# Calculated change in volume per atom, substitution energy and distance to the site's neighbours for point defects in crystals that contain chromium

Below are change in volume per atom, substitution energy and distance to the site's neighbours of 11 point defects in crystals that contain chromium. All values come from MACE-MPA-0 calculations run in MACE.

```
crystal,crystal structure,defect,change in volume (%),substitution energy (eV),mean distance to neighbours (Å)
NbCrN,P4/nmm,"Mo-doped, cell of 24 atoms",1.25,0.547,2.0973
TiCrC2,R-3m,"Fe-doped, cell of 28 atoms",0.06,1.392,2.0057
NbCr2,cubic Laves,"Cu-doped, cell of 24 atoms",-0.09,0.668,2.5353
CrTe,rock salt,"Mn-doped, cell of 32 atoms",0.23,-0.210,2.8916
TaCr3CN3,P3m1,"Si-doped, cell of 32 atoms",2.37,1.537,2.3633
Ti3CrN4,P4/mmm,"C-doped, cell of 32 atoms",0.09,1.369,2.0780
CrAlCo2,Heusler,"Fe-doped, cell of 32 atoms",-0.12,-0.342,2.4597
MnCrAs,P4/nmm,"Ti-doped, cell of 24 atoms",-0.29,-0.859,2.6254
TaCr2,cubic Laves,"Mo-doped, cell of 24 atoms",1.26,0.314,2.5201
Cr23C6,Fm-3m,"Fe-doped, cell of 29 atoms",0.09,0.103,2.5139
CrB,Cmcm,"W-doped, cell of 24 atoms",2.41,0.749,2.2525
```

The distance to the site's neighbours tends to fall as the substitution energy rises, with some exceptions. Cu-doped NbCr2 and Fe-doped CrAlCo2 run against this: Cu-doped NbCr2 has the higher substitution energy (0.668 eV against -0.342 eV), yet its distance to the site's neighbours is larger, 2.5353 Å against 2.4597 Å. Averaged over the 3 crystals that contain nitrogen, the substitution energy is 1.151 eV, against 0.227 eV for the remaining ones. Defect energies are for neutral defects, with atoms exchanged with the pure elements.